None of the numbers below were measured. The mean nearest-neighbour distance and formation energy of these 7 crystals of space group I4/mmm that contain nitrogen were calculated with SevenNet-l3i5+D3(BJ) in SevenNet 0.13.0.

<table>
<tr><th>crystal</th><th>mean nearest-neighbour distance (Å)</th><th>formation energy (eV/atom)</th></tr>
<tr><td>Sc2InN3</td><td>2.220</td><td>-1.3419</td></tr>
<tr><td>Sc2GaN3</td><td>2.136</td><td>-1.4591</td></tr>
<tr><td>Sc4InN5</td><td>2.231</td><td>-1.6516</td></tr>
<tr><td>Sc2AlN3</td><td>2.080</td><td>-1.7629</td></tr>
<tr><td>Sc4AlN5</td><td>2.123</td><td>-1.9036</td></tr>
<tr><td>Zr2N2O</td><td>2.054</td><td>-2.0531</td></tr>
<tr><td>Hf2N2O</td><td>2.022</td><td>-2.2729</td></tr>
</table>

Here formation energy and mean nearest-neighbour distance go hand in hand. Where the formation energy is higher, the mean nearest-neighbour distance is usually larger too. Not every crystal fits. Sc2InN3 has a formation energy of -1.3419 eV/atom and Sc4InN5 one of -1.6516 eV/atom, so the formation energy of Sc2InN3 is higher. Yet the mean nearest-neighbour distance of Sc2InN3 is smaller: 2.220 Å against 2.231 Å. In Sc2AlN3 2.080 Å, Sc2GaN3 2.136 Å, Sc2InN3 2.220 Å, one element moves down its group while the rest stay the same, and each step raises the mean nearest-neighbour distance. No crystal in the table exceeds the mean nearest-neighbour distance of Sc4InN5, at 2.231 Å, and none falls below that of Hf2N2O, at 2.022 Å.